The table lists 9 crystals that contain germanium with their density of states near the Fermi level and mean nearest-neighbour distance. Every value comes from my PBEsol calculations in the unnamed code.

```json
[
  {"crystal": "YMgGe (P6_3/mmc)", "DOS within 0.2 eV of the Fermi level (states/eV per atom)": 0.464, "mean nearest-neighbour distance (Å)": 2.831},
  {"crystal": "Al2Ge (I4/mcm)", "DOS within 0.2 eV of the Fermi level (states/eV per atom)": 0.387, "mean nearest-neighbour distance (Å)": 2.712},
  {"crystal": "LaAl2Ge2 (P-3m1)", "DOS within 0.2 eV of the Fermi level (states/eV per atom)": 0.366, "mean nearest-neighbour distance (Å)": 2.662},
  {"crystal": "HfTiGe2 (P4/mmm)", "DOS within 0.2 eV of the Fermi level (states/eV per atom)": 0.292, "mean nearest-neighbour distance (Å)": 2.630},
  {"crystal": "WMoSi2Ge2 (Amm2)", "DOS within 0.2 eV of the Fermi level (states/eV per atom)": 0.138, "mean nearest-neighbour distance (Å)": 2.625},
  {"crystal": "Ca6SiGeN2 (Fm-3m)", "DOS within 0.2 eV of the Fermi level (states/eV per atom)": 0.804, "mean nearest-neighbour distance (Å)": 2.571},
  {"crystal": "GeSn2C (R3m)", "DOS within 0.2 eV of the Fermi level (states/eV per atom)": 0.172, "mean nearest-neighbour distance (Å)": 2.340},
  {"crystal": "SrGeCO (P3m1)", "DOS within 0.2 eV of the Fermi level (states/eV per atom)": 0.933, "mean nearest-neighbour distance (Å)": 2.092},
  {"crystal": "ZrSi4Ge2C3 (P3m1)", "DOS within 0.2 eV of the Fermi level (states/eV per atom)": 0.272, "mean nearest-neighbour distance (Å)": 2.078}
]
```

Density of states near the Fermi level and mean nearest-neighbour distance don't seem to be connected here in any obvious way. The density of states near the Fermi level ranges from 0.138 states/eV per atom for WMoSi2Ge2 up to 0.933 states/eV per atom for SrGeCO.